### Table of distance to the site's neighbours and change in volume per atom for point defects in crystals that contain lithium

The values in this table are calculated distance to the site's neighbours and change in volume per atom for 8 point defects in crystals that contain lithium, obtained with r2SCAN+D3(BJ)-ATM as implemented in the unnamed code.

| crystal | crystal structure | defect | mean distance to neighbours (Å) | change in volume (%) |
|---|---|---|---|---|
| Li2CdGeSe4 | I-42m | Zn-doped, cell of 40 atoms | 2.4810 | -1.222 |
| LiZrAlPd | F-43m | Be-doped, cell of 32 atoms | 2.6780 | -0.319 |
| LiTaO3 | R3c | Sb-doped, cell of 70 atoms | 1.9821 | -0.187 |
| LiNb3O8 | Cmcm | Zn-doped, cell of 48 atoms | 1.8562 | 0.194 |
| LiNbO2 | P6_3/mmc | F-doped, cell of 32 atoms | 2.2072 | 0.884 |
| Li3P | P6_3/mmc | 12.5% Ge, +2% biaxial strain in the (0001) plane | 2.6953 | 1.060 |
| LiCl | rock salt | Mg-doped, cell of 54 atoms | 2.7223 | 2.579 |
| LiNbO3 | R3c | Zr-doped, cell of 40 atoms | 2.1196 | 3.348 |

The largest distance to the site's neighbours in the table belongs to Mg-doped LiCl, at 2.7223 Å, and the smallest to Zn-doped LiNb3O8, at 1.8562 Å. Within this table, the change in volume per atom does not follow the distance to the site's neighbours in any clear way. Averaged over the 4 crystals that contain oxygen, the distance to the site's neighbours is 2.0413 Å. For the rest it is 2.6441 Å.